Crystals that contain sulfur compared by effective hole mass and band gap

Calculations with r2SCAN in VASP gave the effective hole mass and band gap of the 9 crystals that contain sulfur in this table. Structures: relaxed with r2SCAN+D3(BJ) before the calculations reported here. The mean atomic mass is not a calculated result. It follows from the formula.

```json
[
  {"crystal": "ZrSeS", "structure": "P3m1", "hole mass (mₑ)": 0.402, "mean atomic mass (u)": 67.4, "band gap (eV)": 0.919},
  {"crystal": "WMoTeS3", "structure": "Cm", "hole mass (mₑ)": 0.962, "mean atomic mass (u)": 83.9, "band gap (eV)": 0.808},
  {"crystal": "Sb4Te3S3", "structure": "P2_1/m", "hole mass (mₑ)": 0.541, "mean atomic mass (u)": 96.6, "band gap (eV)": 0.566},
  {"crystal": "PtSn2Se5S", "structure": "Cm", "hole mass (mₑ)": 0.416, "mean atomic mass (u)": 95.5, "band gap (eV)": 1.152},
  {"crystal": "Mo4TeSe4S3", "structure": "P3m1", "hole mass (mₑ)": 1.136, "mean atomic mass (u)": 77.0, "band gap (eV)": 0.415},
  {"crystal": "ZrHfSe2S2", "structure": "Cm", "hole mass (mₑ)": 0.336, "mean atomic mass (u)": 82.0, "band gap (eV)": 0.940},
  {"crystal": "Bi4Te2SeS3", "structure": "Pm", "hole mass (mₑ)": 0.849, "mean atomic mass (u)": 126.6, "band gap (eV)": 1.283},
  {"crystal": "H9C12S2NO", "structure": "P2_1/c", "hole mass (mₑ)": 1.916, "mean atomic mass (u)": 9.9, "band gap (eV)": 2.821},
  {"crystal": "W4TeSe6S", "structure": "Cm", "hole mass (mₑ)": 0.884, "mean atomic mass (u)": 114.1, "band gap (eV)": 0.977}
]
```

In this table, effective hole mass and mean atomic mass show no clear relation. The effective hole mass ranges from 0.336 mₑ for ZrHfSe2S2 to 1.916 mₑ for H9C12S2NO.